The table lists the density, longitudinal speed of sound and elastic constant C33 of 6 crystals of space group P-4m2, calculated with r2SCAN in VASP.

| crystal | density (g/cm³) | longitudinal speed of sound (km/s) | C33 (GPa) |
|---|---|---|---|
| Al2GaInN4 | 5.2 | 7.88 | 259.06 |
| Si7C | 2.5 | 9.29 | 199.74 |
| Al3CuAs2S2 | 3.6 | 6.10 | 111.65 |
| Al3CuAs2Se2 | 4.2 | 5.43 | 105.21 |
| Al3CuAs2Te2 | 4.6 | 4.93 | 96.08 |
| TlCuSe2 | 6.9 | 3.37 | 65.91 |

The longitudinal speed of sound ranges from 3.37 km/s for TlCuSe2 to 9.29 km/s for Si7C. A higher longitudinal speed of sound is mostly accompanied by a higher elastic constant C33. Si7C deviates from this trend: its longitudinal speed of sound (9.29 km/s) exceeds that of Al2GaInN4 (7.88 km/s), yet its elastic constant C33 (199.74 GPa) is lower than that of Al2GaInN4 (259.06 GPa). Moving down the group, the longitudinal speed of sound drops without interruption (Al3CuAs2S2 6.10 km/s, Al3CuAs2Se2 5.43 km/s, Al3CuAs2Te2 4.93 km/s).